For 8 arsenic-doped crystals, the density of states near the Fermi level, distance to the site's neighbours and substitution energy were computed with GPAW using r2SCAN. The values are collected in the table below.

```
crystal   crystal structure                      defect  DOS within 0.4 eV of the Fermi level (states/eV per atom)  mean distance to neighbours (Å)  substitution energy (eV)
TaSi2                P6_222  As-doped, cell of 27 atoms                                                        0.3                            2.879                       0.6
CaPd2Si2             I4/mmm  As-doped, cell of 25 atoms                                                        0.5                            2.568                      -0.2
Si3C                   P3m1  As-doped, cell of 32 atoms                                                        0.1                            2.385                       0.1
Ge                     Ia-3  As-doped, cell of 32 atoms                                                        0.2                            2.535                       0.3
Mo3Si                 Pm-3n  As-doped, cell of 32 atoms                                                        0.5                            2.755                       1.1
Si4GeC3               P-43m  As-doped, cell of 32 atoms                                                        0.0                            2.242                      -1.5
Si3GeC2               I-4m2  As-doped, cell of 30 atoms                                                        0.1                            2.308                      -0.2
HfBe2                P6/mmm  As-doped, cell of 36 atoms                                                        0.5                            2.257                      -2.3
```

Within this set, As-doped TaSi2 shows the largest distance to the site's neighbours and As-doped Si4GeC3 the smallest. Broadly speaking, distance to the site's neighbours and substitution energy move together: the crystals whose distance to the site's neighbours is larger mostly show a higher substitution energy. Counter to this trend, the distance to the site's neighbours of As-doped CaPd2Si2 (2.568 Å) is larger than that of As-doped Si3C (2.385 Å), and yet the substitution energy of As-doped CaPd2Si2 (-0.2 eV) is lower than that of As-doped Si3C (0.1 eV). Of the crystals listed, 3 contain carbon. Their mean distance to the site's neighbours is 2.312 Å, against 2.599 Å for the remainder.

The defects are neutral, and their energies refer to atoms exchanged with the pure elements.